We compute the Young's modulus, Debye temperature and Poisson's ratio of 14 crystals that contain mercury with PET-MAD-S 1.6, using UPET 0.3.1, and collect the results in the table below. The mean atomic mass column reflects the composition only and is not a result of the calculations.

| crystal | structure | Young's modulus (GPa) | elastic Debye temperature (K) | Poisson's ratio | mean atomic mass (u) |
|---|---|---|---|---|---|
| Hg4SeS3 | P-43m | 34.4 | 143.9 | 0.389 | 122 |
| Mg3CdHgSe5 | Imm2 | 44.1 | 206.7 | 0.344 | 78 |
| K4HgAsP | R3m | 19.2 | 156.8 | 0.313 | 66 |
| MgHgS2 | P-4m2 | 45.3 | 212.3 | 0.366 | 72 |
| TlHgCl3 | cubic perovskite | 32.3 | 155.7 | 0.350 | 102 |
| Hg2PBr | R3m | 30.5 | 136.0 | 0.344 | 128 |
| Cd2Hg2TeSeS2 | Pm | 37.1 | 158.6 | 0.372 | 112 |
| HgTe | P3_121 | 18.0 | 95.4 | 0.282 | 164 |
| ZnCdHg2SeS3 | Pmm2 | 47.5 | 191.2 | 0.361 | 94 |
| Cd2HgSe3 | P3m1 | 39.0 | 164.3 | 0.363 | 110 |
| Hg3SnTe2Se2 | Pmmm | 47.0 | 157.5 | 0.353 | 142 |
| Mg2Zn2HgSe5 | I-4m2 | 54.5 | 228.7 | 0.326 | 77 |
| Hg6Se5S | P3m1 | 39.3 | 148.7 | 0.363 | 136 |
| Cd2HgF6 | Immm | 84.9 | 288.7 | 0.370 | 60 |

The Debye temperature ranges from 95.4 K for HgTe to 288.7 K for Cd2HgF6. The Debye temperature and the Young's modulus follow a common trend: where the Debye temperature is higher, the Young's modulus is usually higher too. The trend does not hold for K4HgAsP and Hg4SeS3. Although the Debye temperature of K4HgAsP is higher (156.8 K against 143.9 K), its Young's modulus is lower (19.2 GPa against 34.4 GPa). K4HgAsP and Hg3SnTe2Se2 show that a similar Debye temperature (156.8 K, 157.5 K) does not imply a similar Young's modulus (19.2 GPa, 47.0 GPa). For the 3 entries that contain magnesium, the average Debye temperature comes to 215.9 K, while the remaining entries average 163.3 K.